Ionisation energy and effective electron mass for a set of single layers

For 6 single layers, we calculated the ionisation energy and effective electron mass with optB88-vdW in CP2K, and the results are collected in the table below. For the geometries, we relied on an earlier relaxation with r2SCAN+D3(BJ).

| crystal | ionisation energy (eV) | electron mass (mₑ) |
|---|---|---|
| ZrHfSn2S8 | 6.953 | 0.7 |
| Sb2S2O | 5.510 | 0.6 |
| HfS2 | 6.769 | 0.4 |
| ZrHf2Te2S4 | 5.770 | 0.4 |
| WMoSe2S2 | 5.677 | 0.4 |
| InSe | 6.191 | 0.2 |

Among the crystals listed, the highest ionisation energy is found for ZrHfSn2S8, at 6.953 eV, while Sb2S2O has the lowest, at 5.510 eV. Within this set, the effective electron mass shows no evident dependence on the ionisation energy. For the 3 entries that contain hafnium, the mean ionisation energy is 6.497 eV, against 5.793 eV for the others.